Here you will find calculated values of the volume per atom and density for 13 crystals that contain carbon. The calculations were done with PBE in Quantum ESPRESSO 7.5. Unlike the other columns, the mean atomic mass was not calculated but taken from the formula of each crystal.

<table>
<tr><th>crystal</th><th>structure</th><th>volume per atom (Å³)</th><th>density (g/cm³)</th><th>mean atomic mass (u)</th></tr>
<tr><td>Ge2Pb3C</td><td>I-4m2</td><td>28.306</td><td>7.615</td><td>129.8</td></tr>
<tr><td>GeSn3C2</td><td>Pm</td><td>20.380</td><td>6.149</td><td>75.5</td></tr>
<tr><td>Ta4CBr</td><td>P4mm</td><td>17.317</td><td>13.037</td><td>136.0</td></tr>
<tr><td>WGeC2</td><td>P3m1</td><td>12.745</td><td>9.136</td><td>70.1</td></tr>
<tr><td>Zr3CN2</td><td>C2/m</td><td>12.433</td><td>6.983</td><td>52.3</td></tr>
<tr><td>TaSiC2</td><td>P3m1</td><td>12.357</td><td>7.830</td><td>58.3</td></tr>
<tr><td>Ta5NbC6</td><td>P-6</td><td>12.240</td><td>12.093</td><td>89.1</td></tr>
<tr><td>ZrAl4C4</td><td>P-3m1</td><td>11.942</td><td>3.819</td><td>27.5</td></tr>
<tr><td>VWSi2C4</td><td>P3m1</td><td>11.420</td><td>6.161</td><td>42.4</td></tr>
<tr><td>Cr3CuC</td><td>Pm-3m</td><td>11.113</td><td>6.920</td><td>46.3</td></tr>
<tr><td>MgAlNi6C2</td><td>P4/mmm</td><td>10.934</td><td>6.492</td><td>42.7</td></tr>
<tr><td>ZrTi2MoC4</td><td>C2/m</td><td>10.861</td><td>6.325</td><td>41.4</td></tr>
<tr><td>Hf3V2CN4</td><td>R3m</td><td>10.810</td><td>10.836</td><td>70.5</td></tr>
</table>

Crystals with a higher density mostly have a higher mean atomic mass as well, though not in every case. Compare Zr3CN2 with GeSn3C2. Although Zr3CN2 has the higher density (6.983 g/cm³, against 6.149 g/cm³ for GeSn3C2), its mean atomic mass of 52.3 u is lower than the 75.5 u of GeSn3C2. The greater room taken up by the atoms of GeSn3C2 accounts for its lower density. At 20.380 Å³ per atom against 12.433 Å³ for Zr3CN2, this outweighs the effect of the heavier atoms in GeSn3C2. Among the crystals, 3 contain tantalum. Their mean density is 10.987 g/cm³, compared with 7.044 g/cm³ for the others.